Using VASP 6.6.1 with PBE+U, we computed the band gap on the k-point mesh, maximum atomic spin moment and lattice parameter a of 15 crystals of space group P-31c. The table summarizes the results. Zero stands for any gap under 0.1 eV.

\begin{tabular}{lrrr}
\hline
crystal & gap on the k-point mesh (eV) & max. spin moment of an atom (μB) & a (Å) \\
\hline
ZnCoAgF6 & 0.0 & 2.89 & 5.426 \\
SrFePdF6 & 0.0 & 4.42 & 5.750 \\
Na2Co2B2O7 & 0.4 & 3.02 & 5.005 \\
VCdAuF6 & 0.7 & 1.89 & 5.770 \\
VCdAgF6 & 1.9 & 1.89 & 5.728 \\
SrFeAgF6 & 2.2 & 4.43 & 5.814 \\
YCoWO6 & 2.5 & 0.00 & 5.043 \\
CaLiNiF6 & 2.5 & 2.34 & 5.142 \\
SrLiNiF6 & 2.6 & 2.34 & 5.225 \\
K2V2B2O7 & 2.6 & 1.86 & 5.206 \\
NaVCdF6 & 2.6 & 1.89 & 5.555 \\
Li2Fe2B2O7 & 3.0 & 4.20 & 4.916 \\
LiZnFeF6 & 3.8 & 4.42 & 5.077 \\
AlTlNiF6 & 3.9 & 1.86 & 5.569 \\
SrMgMnF6 & 4.2 & 4.67 & 5.471 \\
\hline
\end{tabular}

In this set, the maximum atomic spin moment is largest for SrMgMnF6 (4.67 μB) and smallest for YCoWO6 (0.00 μB). No clear link between lattice parameter a and maximum atomic spin moment appears in these data. Mean maximum atomic spin moment: 4.37 μB for the 4 crystals that contain iron, 2.24 μB for the others.